The band gap, electron affinity and ionisation energy of sheets that contain molybdenum from calculation

The table lists the band gap, electron affinity and ionisation energy of 6 sheets that contain molybdenum. All values were calculated with HSE06@PBE in GPAW 26.7.0. Before these calculations, all structures were relaxed with rVV10.

| crystal | form | band gap (eV) | electron affinity (eV) | ionisation energy (eV) |
|---|---|---|---|---|
| WMoTe4 | 4 layers | 1.3 | 3.531 | 4.79 |
| WMoSe4 | 2 layers | 1.7 | 3.578 | 5.26 |
| MoSe2 | 2 layers | 1.7 | 3.639 | 5.29 |
| MoTe2 | 4 layers | 1.2 | 3.661 | 4.83 |
| W2MoS6 | single layer | 2.3 | 3.702 | 5.99 |
| MoS2 | single layer | 2.3 | 3.872 | 6.14 |

Crystals with a larger band gap mostly have a higher ionisation energy as well. WMoTe4 does not fit this pattern when set beside MoTe2. Its band gap is larger, 1.3 eV against 1.2 eV. Its ionisation energy is lower, 4.79 eV against 4.83 eV.